**Minimum optical phonon frequency, formation energy and effective hole mass of crystals of space group R3m**

Here are 9 crystals of space group R3m with their minimum optical phonon frequency, formation energy and effective hole mass. The values come from PBEsol calculations run in VASP.

| crystal | min. optical phonon at Γ (cm⁻¹) | formation energy (eV/atom) | hole mass (mₑ) |
|---|---|---|---|
| AlB4N5 | 173.5 | -1.160 | 0.98 |
| HfSnO3 | 120.3 | -2.644 | 0.84 |
| MgSc2O4 | 109.4 | -3.300 | 0.99 |
| CaZnO2 | 83.7 | -2.089 | 1.45 |
| Ga3AlAs4 | 49.8 | -0.343 | 0.10 |
| MnCdS2 | 48.9 | -0.504 | 0.23 |
| Al2GaIn2P5 | 43.3 | -0.363 | 0.24 |
| In4CdP4Se | 31.7 | -0.264 | 0.12 |
| Mg2BeCd2Te5 | 21.4 | -0.493 | 0.28 |

AlB4N5 has the highest minimum optical phonon frequency in the table at 173.5 cm⁻¹, and Mg2BeCd2Te5 the lowest at 21.4 cm⁻¹. As a rule, though with exceptions, the formation energy is lower where the minimum optical phonon frequency is higher. Compare AlB4N5 and MgSc2O4: AlB4N5 has a minimum optical phonon frequency of 173.5 cm⁻¹ and MgSc2O4 one of 109.4 cm⁻¹, so AlB4N5 has the higher minimum optical phonon frequency. Its formation energy is higher, though: -1.160 eV/atom for AlB4N5, -3.300 eV/atom for MgSc2O4. The same thing happens with Ga3AlAs4 and Mg2BeCd2Te5. With 49.8 cm⁻¹, Ga3AlAs4 has the higher minimum optical phonon frequency (against 21.4 cm⁻¹ for Mg2BeCd2Te5), but its formation energy is higher: -0.343 eV/atom against -0.493 eV/atom. For the 3 crystals that contain cadmium, the minimum optical phonon frequency averages 34.0 cm⁻¹. The others average 96.7 cm⁻¹.